### Values of Fermi velocity and density of states near the Fermi level for crystals of space group P4/mmm that contain platinum

Below are 8 crystals of space group P4/mmm that contain platinum with their Fermi velocity and density of states near the Fermi level. The values come from calculations with SCAN, run in VASP. All calculations start from structures relaxed with PBE. The mean atomic mass is not a calculated result. It follows from the formula.

| crystal | mean Fermi velocity (×10⁵ m/s) | DOS within 0.2 eV of the Fermi level (states/eV per atom) | mean atomic mass (u) |
|---|---|---|---|
| Fe2PtRu | 2.598 | 0.973 | 101.96 |
| Ni2PdPt | 3.597 | 0.969 | 104.72 |
| Co2NiPt | 3.683 | 0.704 | 92.91 |
| Co2PdPt | 3.990 | 0.793 | 104.84 |
| La2ZnPt | 4.568 | 0.739 | 134.57 |
| Fe2PdPt | 4.918 | 0.606 | 103.30 |
| MnFePt2 | 5.272 | 0.571 | 125.24 |
| Al2CoPt | 7.513 | 0.298 | 76.99 |

In general, the higher the density of states near the Fermi level, the lower the Fermi velocity. Compare Co2PdPt and Co2NiPt. The density of states near the Fermi level is higher for Co2PdPt (0.793 states/eV per atom) than for Co2NiPt (0.704 states/eV per atom). The Fermi velocity is higher for Co2PdPt (3.990 ×10⁵ m/s) than for Co2NiPt (3.683 ×10⁵ m/s).